### Defect formation energy, outward shift of the neighbours and maximum shift of a host atom across nitrogen vacancies in crystals that contain nitrogen

Here are 10 nitrogen vacancies in crystals that contain nitrogen. Their defect formation energy, outward shift of the neighbours and maximum shift of a host atom were calculated with PBEsol in VASP 6.6.1.

| crystal | crystal structure | defect | defect formation energy (eV) | mean outward shift of neighbours (Å) | max. shift of a host atom (Å) |
|---|---|---|---|---|---|
| GaIn3N4 | P3m1 | N vacancy (site 3 of 4), cell of 31 atoms | 2.206 | -0.004 | 0.33 |
| Ga5InN6 | P3m1 | N vacancy (site 1 of 6), cell of 35 atoms | 3.142 | -0.073 | 0.26 |
| Si3C3N8 | Pm | N vacancy (site 4 of 8), cell of 41 atoms | 2.145 | 0.225 | 0.26 |
| InAlN2 | P3m1 | N vacancy (next to 1 Al and 3 In), cell of 35 atoms | 1.922 | -0.071 | 0.24 |
| YSc2In2N5 | Cm | N vacancy (next to 1 In, 3 Sc and 2 Y), cell of 29 atoms | 3.334 | 0.058 | 0.18 |
| YSc2InN4 | I-4m2 | N vacancy (next to 1 In, 3 Sc and 2 Y), cell of 31 atoms | 3.037 | 0.042 | 0.16 |
| GaAl3N4 | Pm-3m | N vacancy (next to 4 Al and 2 Ga), cell of 31 atoms | 4.732 | 0.004 | 0.15 |
| ZrTiN2 | P4/mmm | N vacancy (next to 2 Ti and 4 Zr), cell of 31 atoms | 3.406 | 0.055 | 0.11 |
| Al2GaN3 | P3m1 | N vacancy (next to 4 Al), cell of 23 atoms | 5.627 | -0.017 | 0.06 |
| TiTaWN3 | P3m1 | N vacancy (next to 3 Ti and 3 W), cell of 23 atoms | 3.986 | 0.018 | 0.05 |

At 0.33 Å, the maximum shift of a host atom of the N vacancy in GaIn3N4 is the largest here. The maximum shift of a host atom of the N vacancy in TiTaWN3, 0.05 Å, is the smallest. Crystals with a larger maximum shift of a host atom mostly have a lower defect formation energy. One exception is the N vacancy in GaIn3N4. Its maximum shift of a host atom is larger than that of the N vacancy in InAlN2 (0.33 Å vs 0.24 Å), but its defect formation energy is higher (2.206 eV vs 1.922 eV). The maximum shift of a host atom averages 0.23 Å over the 5 crystals that contain indium and 0.13 Å over the rest. Defect energies here are for neutral defects, with atoms exchanged with the pure elements.